# Computed distance to the site's neighbours and maximum gap near the Fermi level for a set of point defects in crystals that contain indium

The table below lists the distance to the site's neighbours and maximum gap near the Fermi level of 7 point defects in crystals that contain indium, all calculated with r2SCAN in VASP.

```
crystal,crystal structure,defect,mean distance to neighbours (Å),max. gap near the Fermi level (eV)
InO,I4/mmm,5.56% Pb,2.290,0.62
GaIn3P4,R3m,"Pb-doped, cell of 32 atoms",2.663,0.35
Al5InSb6,Pm,16.7% Sn,2.713,0.78
Al2GaInS6,R3,"Hg-doped, cell of 30 atoms",2.706,1.56
AlInCu2O4,R-3m,"Zn-doped, cell of 32 atoms",2.142,1.01
In4As3P,P-4m2,"Cd-doped, cell of 32 atoms",2.610,0.27
InN,wurtzite,"Ti-doped, cell of 36 atoms",1.960,0.40
```

We looked for a connection between distance to the site's neighbours and maximum gap near the Fermi level in these data but found none that is clear. A similar distance to the site's neighbours does not guarantee a similar maximum gap near the Fermi level. Al5InSb6 with 16.7% Sn has 2.713 Å and Hg-doped Al2GaInS6 has 2.706 Å, yet their maximum gap near the Fermi level values are 0.78 eV and 1.56 eV.